Here are density, mean nearest-neighbour distance and band gap for 13 crystals that contain cadmium. None of these are measured. They were calculated with mBEEF in VASP.

| crystal | structure | density (g/cm³) | mean nearest-neighbour distance (Å) | band gap (eV) |
|---|---|---|---|---|
| Cd2Ag3BiO6 | C2/m | 7.32 | 2.12 | 0.000 |
| CdWS4 | I4_1/a | 4.05 | 2.25 | 0.617 |
| CdSiAsP | I2_12_12_1 | 4.55 | 2.37 | 1.748 |
| CdZnS2 | I-42d | 4.44 | 2.41 | 2.281 |
| MgCd2HgS4 | I-42m | 4.79 | 2.49 | 1.848 |
| CdS | P6_3mc | 4.64 | 2.56 | 1.856 |
| CdS | zinc blende | 4.65 | 2.56 | 1.828 |
| CdHgS2 | R3m | 6.02 | 2.56 | 0.658 |
| CdSe | zinc blende | 5.42 | 2.67 | 1.216 |
| CdHg2Se3 | Cmc2_1 | 7.03 | 2.67 | 0.000 |
| CdS | rock salt | 5.81 | 2.74 | 0.839 |
| MgCd2Te3 | Pm | 5.02 | 2.82 | 1.700 |
| CdTe | zinc blende | 5.63 | 2.84 | 1.128 |

Now a series with one element going down a group: CdS (zinc blende) 1.828 eV, CdSe 1.216 eV, CdTe 1.128 eV. The band gap falls at each step. Sort the crystals by density. The band gap then mostly falls along the list. So a higher density tends to go with a smaller band gap. Compare MgCd2HgS4 with CdWS4. MgCd2HgS4 has the higher density: 4.79 g/cm³ against 4.05 g/cm³. Its band gap is larger, though: 1.848 eV against 0.617 eV.